The table below lists the mean nearest-neighbour distance, density and minimum direct gap of 15 crystals of space group P3m1 that contain bromine, as calculated with PBE+D3(BJ) in VASP 6.6.1.

```
crystal     mean nearest-neighbour distance (Å)  density (g/cm³)  minimum direct gap (eV)
CuAuIBr                                   2.692            7.555                     0.15
AgAuIBr                                   2.804            7.468                     0.28
AgAuBr2                                   2.755            7.312                     0.30
LiAuIBr                                   2.676            6.155                     0.71
Pb2I3Br                                   3.178            6.016                     2.21
CdIBr                                     2.883            5.495                     2.18
LiInBr4                                   2.762            4.799                     0.31
InAgIBr                                   2.913            4.417                     0.23
Cd2BrCl3                                  2.682            4.394                     2.86
MgIBr                                     2.770            4.280                     3.24
TiPBr                                     2.483            4.239                     1.20
Sr2I3Br                                   3.206            4.150                     3.99
Na2CuBr2Cl                                2.741            3.856                     1.58
Mg2BrCl3                                  2.534            2.818                     4.61
Ca2BrCl3                                  2.770            2.586                     5.28
```

No crystal in the table exceeds Sr2I3Br in mean nearest-neighbour distance, which reaches 3.206 Å there, and none falls below TiPBr, at 2.483 Å. There is no obvious connection here between density and mean nearest-neighbour distance. It should be borne in mind that such calculations say nothing about whether each of these crystals can be prepared. Some are known only on paper.